Density and lattice parameter b: values for crystals of space group Ima2

The following entries cover 6 crystals of space group Ima2. Their density and lattice parameter b are calculated values, obtained with PBEsol in CP2K.

```
crystal   density (g/cm³)  b (Å)
TaGeP2Cl              5.5  6.465
TaPbP2Cl              7.1  6.795
SrTaP2Cl              5.3  6.947
GeSnN2                6.3  7.839
SiO2                  1.9  8.268
CdHgSeS               6.5  8.498
```

The lattice parameter b and the density show no clear relation in this table. Of the crystals listed, TaPbP2Cl has the highest density, at 7.1 g/cm³, and SiO2 the lowest, at 1.9 g/cm³.